Scope: 10 crystals with the wurtzite structure. Quantities: lattice parameter c, maximum zone-centre phonon frequency without LO shift and minimum optical phonon frequency. All were calculated with MACE-MPA-0 in MACE.

```
crystal  c (Å)  max. phonon at Γ, no LO shift (cm⁻¹)  min. optical phonon at Γ (cm⁻¹)
CuH       4.66                               1118.53                            89.55
GeC       5.39                                676.83                           143.66
CuO       5.16                                428.79                            58.05
CdO       5.80                                422.27                            55.08
AlP       6.38                                397.40                           108.83
CdS       6.88                                274.14                            40.04
ZnTe      7.17                                166.75                            42.14
CdSe      7.19                                163.73                            34.81
GePb      7.31                                161.49                            28.68
CdTe      7.70                                131.25                            27.41
```

The trend is negative. Crystals whose lattice parameter c is larger usually show a lower maximum zone-centre phonon frequency without LO shift. GeC and CuO go against this. GeC has the larger lattice parameter c (5.39 Å against 5.16 Å), yet its maximum zone-centre phonon frequency without LO shift is higher: 676.83 cm⁻¹ against 428.79 cm⁻¹. The lattice parameter c of CdTe is the largest in the set (7.70 Å). The lattice parameter c of CuH is the smallest (4.66 Å). CdO 5.80 Å, CdS 6.88 Å, CdSe 7.19 Å, CdTe 7.70 Å: one element steps down its group, and the lattice parameter c goes up at every step.